### The effective hole mass and lattice parameter a of crystals of space group R3 that contain oxygen

In this section we turn to 9 crystals of space group R3 that contain oxygen, whose effective hole mass and lattice parameter a were calculated with PBE using CP2K and are set out in the table below.

```
crystal     hole mass (mₑ)  a (Å)
ScAl2GaO6             1.67   5.04
BaHfFe2O6             1.87   5.50
LuSc2AlO6             1.91   5.32
BaTiFe2O6             1.93   5.40
BaZrFe2O6             2.33   5.53
Lu2InSbO6             2.45   5.76
YScAlBiO6             3.00   5.59
LaFe2BiO6             3.48   5.64
LuScAlBiO6            4.14   5.55
```

The lattice parameters a range from 5.04 Å for ScAl2GaO6 up to 5.76 Å for Lu2InSbO6. The effective hole mass and the lattice parameter a tend to go together: where the effective hole mass is larger, the lattice parameter a is mostly larger as well. The tendency does not hold everywhere. Compared with Lu2InSbO6, LuScAlBiO6 has the larger effective hole mass (4.14 mₑ against 2.45 mₑ) but a lattice parameter a that is smaller, 5.55 Å against 5.76 Å.